Calculations with r2SCAN in GPAW 26.7.0 supply the surface energy and minimum direct gap of the 10 films with (010) faces gathered in the following table.

| crystal | crystal structure | film | surface energy (J/m²) | minimum direct gap (eV) |
|---|---|---|---|---|
| AlGa2As3(010) | Imm2 | 6.0 Å | 0.8 | 1.0 |
| Al4AsP3(010) | Cm | 7.9 Å | 1.0 | 1.9 |
| BaSnS2(010) | P2_1/c | 12.5 Å | 0.2 | 2.4 |
| SiO2(010) | Cc | 13.1 Å | 1.9 | 2.4 |
| AlBN2(010) | Cm | 5.3 Å | 1.9 | 2.5 |
| Ta2O5(010) | Pmmn | 13.0 Å | 0.8 | 2.5 |
| CsGeBr2Cl(010) | Cm | 16.0 Å | 0.1 | 2.6 |
| Al2PN(010) | Cm | 10.4 Å | 1.1 | 3.1 |
| ZrGeO4(010) | P2_1/c | 9.3 Å | 1.2 | 3.5 |
| CaCl2(010) | Pnnm | 6.5 Å | 0.3 | 6.1 |

Between AlGa2As3(010) and CaCl2(010) lies the full spread in minimum direct gap, from 1.0 eV to 6.1 eV. Judging from this table, the surface energy says little about the minimum direct gap.